**Point defects in crystals that contain selenium, change in volume per atom, substitution energy and distance to the site's neighbours**

The data set covers 9 point defects in crystals that contain selenium. For each of them the table gives the change in volume per atom, substitution energy and distance to the site's neighbours, calculated with PBE+D3(BJ) in the unnamed plane-wave code.

```
crystal      crystal structure                      defect  change in volume (%)  substitution energy (eV)  mean distance to neighbours (Å)
TaSeS                     P3m1  As-doped, cell of 36 atoms                 -1.37                       1.6                            2.599
TaMoSe2S2                P-6m2  As-doped, cell of 24 atoms                  0.09                       2.4                            2.598
WMo3Se3S5                   Cm  Sb-doped, cell of 24 atoms                  3.83                       5.2                            2.606
GaIn3Te2Se2               P3m1  Sb-doped, cell of 32 atoms                  0.53                       1.1                            2.667
SnSeS                     P3m1   P-doped, cell of 36 atoms                 -1.55                       1.9                            2.617
Hf4SeS7                   P3m1  Cl-doped, cell of 36 atoms                  0.01                      -0.1                            2.680
HfSeS                    P-3m1  Br-doped, cell of 48 atoms                 -0.19                      -0.3                            2.768
Ga2In2Se3S                P3m1  Ge-doped, cell of 32 atoms                  0.56                       1.4                            2.604
ZrHfTe2Se2                P3m1   I-doped, cell of 24 atoms                  1.45                       0.3                            2.945
```

Crystals with a higher substitution energy mostly have a smaller distance to the site's neighbours. This does not hold for Sb-doped WMo3Se3S5 and As-doped TaSeS: Sb-doped WMo3Se3S5 has the higher substitution energy of the two, 5.2 eV against 1.6 eV, and still the larger distance to the site's neighbours, 2.606 Å against 2.599 Å. P-doped SnSeS and Ge-doped Ga2In2Se3S also go against the tendency. P-doped SnSeS has the higher substitution energy (1.9 eV against 1.4 eV), yet its distance to the site's neighbours of 2.617 Å is larger than that of Ge-doped Ga2In2Se3S, which is 2.604 Å. Of all the crystals here, Sb-doped WMo3Se3S5 has the highest substitution energy (5.2 eV) and Br-doped HfSeS the lowest substitution energy (-0.3 eV). The defects are neutral, and their energies are for atoms exchanged with the pure elements.